Runs with LDA in GPAW 26.7.0 give the effective electron mass and effective hole mass of 16 crystals that contain aluminium shown below. These calculations use structures relaxed earlier with PBE. Mean atomic masses come from the chemical formulas, not from the calculations.

| crystal | structure | mean atomic mass (u) | electron mass (mₑ) | hole mass (mₑ) |
|---|---|---|---|---|
| AlGa3In4N8 | Pm | 50 | 0.073 | 0.2 |
| Al2InAs2P | Imm2 | 58 | 0.075 | 0.2 |
| AlGaInP3 | Cc | 51 | 0.108 | 0.2 |
| AlInS3 | R-3 | 48 | 0.113 | 0.7 |
| Al2GaIn2P5 | Cm | 51 | 0.115 | 0.2 |
| InAlN2 | P3m1 | 42 | 0.119 | 0.4 |
| AlGaCu2S4 | I-4 | 44 | 0.153 | 0.4 |
| AlGaIn2O6 | P-6m2 | 42 | 0.217 | 1.8 |
| AlGa2InO6 | Cm | 38 | 0.217 | 5.3 |
| Mg2Al3InS8 | R-3m | 36 | 0.329 | 1.2 |
| ScAlGa2O6 | Cm | 31 | 0.334 | 2.4 |
| LuAlO3 | R3c | 50 | 0.382 | 1.8 |
| AlBiO3 | R3c | 57 | 0.412 | 1.9 |
| LiAlO2 | P4_12_12 | 16 | 0.475 | 2.5 |
| BaZrAl2O6 | R32 | 38 | 0.837 | 1.1 |
| TaNbAl2O8 | Cm | 38 | 1.486 | 2.8 |

Across the table, effective electron masses and effective hole masses mostly rise together. Not every pair follows the rule. The effective electron mass of BaZrAl2O6 is larger than that of AlGa2InO6, 0.837 mₑ against 0.217 mₑ, yet its effective hole mass, 1.1 mₑ, is smaller than that of AlGa2InO6, 5.3 mₑ. Splitting the table gives a mean effective hole mass of 2.5 mₑ for the 8 crystals that contain oxygen and 0.4 mₑ for the rest.